# Calculated density of states near the Fermi level and defect formation energy of point defects in crystals that contain arsenic

This section reports density of states near the Fermi level and defect formation energy of 13 point defects in crystals that contain arsenic, computed with PBEsol in SIESTA.

| crystal | crystal structure | defect | DOS within 0.4 eV of the Fermi level (states/eV per atom) | defect formation energy (eV) |
|---|---|---|---|---|
| GaIn2As2N | P3m1 | In-on-Ga antisite, cell of 24 atoms | 0.10 | 0.786 |
| Be2Si2As3P | Pm | As vacancy (site 2 of 3), cell of 31 atoms | 0.12 | 2.524 |
| Al2Ga2AsN3 | Pm | N vacancy (site 1 of 3), cell of 31 atoms | 0.12 | 3.071 |
| Sr2AsH | P4/mmm | As vacancy, cell of 31 atoms | 0.16 | 4.452 |
| BeGeAsP | R3m | Be vacancy, cell of 27 atoms | 0.19 | 2.026 |
| In3As2N | P3m1 | As interstitial, cell of 25 atoms | 0.22 | 1.319 |
| BaZn2As2 | I4/mmm | Zn-on-As antisite, cell of 25 atoms | 0.23 | 2.463 |
| Zr2As3Se | P4mm | As vacancy (5-fold site), cell of 23 atoms | 0.33 | 2.729 |
| In4AsP3 | R-3m | O interstitial, cell of 33 atoms | 0.37 | -1.790 |
| CrAsP | C2/m | P-on-As antisite, cell of 36 atoms | 0.38 | -0.531 |
| NiRhAs | P4/nmm | As-on-Rh antisite, cell of 24 atoms | 0.41 | 3.039 |
| MoAsP | Cm | Mo-on-As antisite (6-fold site), cell of 36 atoms | 0.43 | 1.931 |
| TiAs | P6_3/mmc | As vacancy (site 2 of 2), cell of 31 atoms | 0.58 | 3.836 |

- Sorting the crystals by defect formation energy gives no systematic ordering of the density of states near the Fermi level.
- For the 3 crystals in the table that contain nitrogen, the density of states near the Fermi level averages 0.15 states/eV per atom. The remaining crystals average 0.32 states/eV per atom.
- The As vacancy in TiAs has the highest density of states near the Fermi level in this set (0.58 states/eV per atom). The lowest value is that of the In-on-Ga antisite in GaIn2As2N (0.10 states/eV per atom).

Energies are for neutral defects, with the pure elements as the source and sink of exchanged atoms.